Using VASP 6.6.1 at the G0W0@PBEsol level, we calculated the band gaps of 14 crystals that contain silicon. The results are tabulated below. All structures were first relaxed with PBE and then used unchanged in the calculations. The mean atomic mass column is taken from the formula rather than from the calculations.

```
crystal           band gap (eV)  mean atomic mass (u)
Si2CO6 (C2)               8.874                    18
SiO2 (P3_121)             8.600                    20
MgSiO3 (R3c)              7.739                    20
ZrSiO4 (F-43m)            7.116                    31
SiGe2SnO8 (P-1)           2.537                    35
Si5Ge (P3m1)              1.019                    36
SiGeSn2O8 (Pm)            2.850                    39
Si3PbC4 (P3m1)            0.870                    42
CdSi2PbO7 (C2)            2.303                    44
Si6GeSn (R3m)             0.512                    45
Si3Sn (P-4m2)             0.559                    51
HfSi2PbN4O2 (P1)          2.471                    53
SiPbC2 (P6_3mc)           0.735                    65
SiPbC2 (P3m1)             1.186                    65
```

Crystals with a higher mean atomic mass generally have a smaller band gap, although the trend is not without exceptions. HfSi2PbN4O2 and Si3PbC4 go against this tendency. HfSi2PbN4O2 has the higher mean atomic mass (53 u against 42 u), yet its band gap is larger (2.471 eV against 0.870 eV). For the 8 entries that contain oxygen, the mean band gap comes to 5.311 eV. For all other entries it is 0.814 eV. At 8.874 eV, the band gap of Si2CO6 is the largest in the set. At the other end, Si6GeSn has a band gap of 0.512 eV. These results say nothing about whether every crystal listed can actually be made. Some are known only as calculated structures.